I used Quantum ESPRESSO 7.5 with rVV10 to calculate the band gaps of 12 crystals of three elements, and the table lists the results. All structures had first been relaxed using PBEsol. The mean atomic mass follows directly from the formula and does not depend on the calculations.

```
crystal  structure  band gap (eV)  mean atomic mass (u)
CsLaTe2       R-3m            1.4                131.75
KLaTe2        R-3m            1.5                108.30
SnPb2C3       Imm2            0.0                 94.86
Ga2BSb3       P3m1            0.0                 85.92
Hf4VN5        R-3m            0.0                 83.49
Ge2SnC3       Imm2            1.4                 50.00
CdCN2         R-3m            2.2                 38.11
SrTiO3      I4/mcm            2.0                 36.70
ScGaN2        R-3m            1.5                 35.67
AlGa3O6         Cm            2.7                 33.21
SiGeO4        P2_1            4.0                 27.45
NaScO2    I4_1/amd            3.5                 24.99
```

The mean band gap is 3.0 eV for the 4 crystals that contain oxygen and 1.0 eV for the others. As a tendency, the band gap and the mean atomic mass run in opposite directions: the crystals whose band gap is larger mostly have a mean atomic mass that is lower. The tendency does not hold for KLaTe2 and Hf4VN5. The band gap is 1.5 eV for KLaTe2 and 0.0 eV for Hf4VN5, so it is larger for KLaTe2, whereas the mean atomic mass of KLaTe2 (108.30 u) is higher than that of Hf4VN5 (83.49 u). CsLaTe2 and Ga2BSb3 also depart from the tendency. Although the band gap of CsLaTe2 is larger, at 1.4 eV compared with 0.0 eV for Ga2BSb3, its mean atomic mass (131.75 u) is higher than that of Ga2BSb3 (85.92 u).